Calculations with LDA in Quantum ESPRESSO supply the densities of states near the Fermi level of the 13 crystals of space group R3m shown below. The crystal structures had previously been relaxed with PBE, and these calculations were made on the relaxed structures. The mean atomic mass given in the table is determined by the composition alone and does not derive from the calculations.

```
crystal	mean atomic mass (u)	DOS within 0.2 eV of the Fermi level (states/eV per atom)
Be3Cd2TeS4	50.8	0.105
NbMoCN	53.7	0.394
Al2Cu2Ag	57.8	0.297
TaNb2VN4	59.2	0.605
Y2Ni3PCl	60.0	0.510
Ti2Ta2NbC5	61.1	0.314
ZrTaNb2N4	64.3	0.424
Y2Ni3AsCl	66.3	0.597
TaNb3P3C	70.6	0.552
Y2Ni3SbCl	73.0	0.689
TaNbCN	75.0	0.294
Cd4SnTeSe4	101.2	0.149
GaIn4Sb4As	109.1	0.050
```

Within this set of crystals, the mean atomic mass shows no evident dependence on the density of states near the Fermi level.